Here we look at 8 iridium-doped crystals. For each one, the substitution energy, change in volume per atom, distance to the site's neighbours and density of states near the Fermi level were calculated with PBEsol, using the unnamed plane-wave code.

| crystal | crystal structure | defect | substitution energy (eV) | change in volume (%) | mean distance to neighbours (Å) | DOS within 0.4 eV of the Fermi level (states/eV per atom) |
|---|---|---|---|---|---|---|
| Ti | hcp | Ir-doped, cell of 36 atoms | -1.106 | -0.9 | 2.83 | 1.33 |
| TiPt3 | Cu3Au type | Ir-doped, cell of 32 atoms | 0.057 | -0.3 | 2.74 | 0.63 |
| Co3Ru2Si5 | P4/mmm | Ir-doped, cell of 40 atoms | 0.462 | 1.4 | 2.64 | 0.53 |
| AlPt | P2_13 | Ir-doped, cell of 32 atoms | 0.735 | -0.2 | 2.58 | 0.29 |
| Hf4Co7Ge6 | Im-3m | Ir-doped, cell of 34 atoms | -0.620 | 1.0 | 2.53 | 0.50 |
| Al2Pt | antifluorite | Ir-doped, cell of 24 atoms | 0.653 | -0.3 | 2.52 | 0.40 |
| BaPtSi3 | I4mm | Ir-doped, cell of 25 atoms | 0.399 | -0.3 | 2.41 | 0.32 |
| TiCo2 | cubic Laves | Ir-doped, cell of 24 atoms | -0.342 | 2.1 | 2.40 | 1.40 |

As a rule, crystals with a higher density of states near the Fermi level have a lower substitution energy, though there are exceptions. Not every pair follows this. The substitution energy of Ir-doped TiPt3 (0.057 eV) is higher than that of Ir-doped Hf4Co7Ge6 (-0.620 eV), even though Ir-doped TiPt3 has a higher density of states near the Fermi level, 0.63 states/eV per atom against 0.50 states/eV per atom.